Here are minimum direct gaps for 15 crystals of space group Cm. None of these are measured. They were calculated with PBEsol in FLEUR. These calculations start from structures relaxed with r2SCAN. Mean atomic mass comes from the formula alone. No calculation is needed.

\begin{tabular}{lrr}
\hline
crystal & minimum direct gap (eV) & mean atomic mass (u) \\
\hline
GaAl3N4 & 3.5 & 25.8 \\
HfTi3O8 & 2.5 & 37.5 \\
CaMg3Se4 & 2.4 & 53.6 \\
SiC & 2.4 & 20.0 \\
ScAlIn2N4 & 1.8 & 44.7 \\
MgZnO2 & 1.8 & 30.4 \\
MgZn2CdTe4 & 1.1 & 97.2 \\
BaSrBi2O6 & 1.1 & 73.9 \\
Pb2TeS & 0.8 & 143.5 \\
Cd2TeS & 0.6 & 96.1 \\
YGaIn4N6 & 0.6 & 58.5 \\
ZnCd3Te4 & 0.6 & 114.1 \\
AlGaIn4N6 & 0.6 & 53.3 \\
Ge2Sn2Te3Se & 0.4 & 105.6 \\
In4AsP3 & 0.3 & 78.4 \\
\hline
\end{tabular}

GaAl3N4 has the largest minimum direct gap, at 3.5 eV. In4AsP3 has the smallest, at 0.3 eV. As a rule, a higher mean atomic mass comes with a smaller minimum direct gap. The rule is not strict. Pb2TeS and In4AsP3 are one exception. The mean atomic mass of Pb2TeS is higher (143.5 u against 78.4 u). But its minimum direct gap is larger (0.8 eV against 0.3 eV). Split the table in two. The 5 crystals that contain tellurium have a mean minimum direct gap of 0.7 eV. The rest have a mean of 1.7 eV. Compare CaMg3Se4 and AlGaIn4N6. The mean atomic mass is almost equal (53.6 u, 53.3 u). The minimum direct gap is not (2.4 eV, 0.6 eV).